Computed values of mean nearest-neighbour distance and density of states near the Fermi level for films with (110) faces that contain carbon

This table holds calculated mean nearest-neighbour distance and density of states near the Fermi level for 10 films with (110) faces that contain carbon. I ran the calculations in the unnamed plane-wave code at the PBE level.

```
crystal          crystal structure                     film  mean nearest-neighbour distance (Å)  DOS within 0.2 eV of the Fermi level (states/eV per atom)
TaVC2(110)                  P4/mmm                   10.9 Å                                 2.10                                                      0.545
Hf3CN2(110)                 I4/mmm                    4.6 Å                                 2.21                                                      0.455
HfTa2Mo2C5(110)               C2/m                   11.9 Å                                 2.10                                                      0.361
Hf3TiC2N2(110)                P4mm                    4.5 Å                                 2.15                                                      0.345
TiTaC2(110)                 P4/mmm                   11.0 Å                                 2.13                                                      0.325
La3Y2C10(110)                    –   14 Å, Y at the surface                                 1.73                                                      0.324
HfC(110)                 rock salt                    9.9 Å                                 2.23                                                      0.310
Sr2La3C10(110)                   –  14 Å, Sr at the surface                                 1.74                                                      0.234
Hf2TiCN2(110)               I4/mmm                    8.9 Å                                 2.14                                                      0.230
ZrTiC2(110)                 P4/mmm                   20.5 Å                                 2.23                                                      0.142
```

- No crystal here has a density of states near the Fermi level above that of TaVC2(110) (0.545 states/eV per atom) or below that of ZrTiC2(110) (0.142 states/eV per atom).
- In these data the mean nearest-neighbour distance shows no clear dependence on the density of states near the Fermi level.
- Averaged over the 3 crystals that contain tantalum, the density of states near the Fermi level is 0.410 states/eV per atom. For the rest it is 0.291 states/eV per atom.